This table gives calculated values of the minimum direct gap and formation energy for 7 crystals of space group Pnma that contain tellurium. The calculations used PBEsol as implemented in GPAW 26.7.0. The mean atomic mass in the table is not a result of the calculations but follows directly from the chemical formula.

```
crystal  mean atomic mass (u)  minimum direct gap (eV)  formation energy (eV/atom)
Cs2Te                   131.1                    1.824                       −1.02
CuBiTe2                 131.9                    0.577                       −0.10
NaLiTe                   52.5                    2.343                       −0.98
RbTlTe                  139.1                    1.380                       −0.61
K2Te3                    92.2                    0.764                       −0.68
BiSbTe3                 142.7                    0.373                       −0.12
BaHfTe3                 139.7                    0.181                       −1.15
```

Of the crystals in the table, NaLiTe has the largest minimum direct gap at 2.343 eV, and BaHfTe3 has the smallest, at 0.181 eV. Crystals with a higher mean atomic mass tend to have a smaller minimum direct gap. One counterexample is Cs2Te, whose mean atomic mass of 131.1 u is higher than that of K2Te3 (92.2 u), although its minimum direct gap, 1.824 eV, is larger than the 0.764 eV of K2Te3.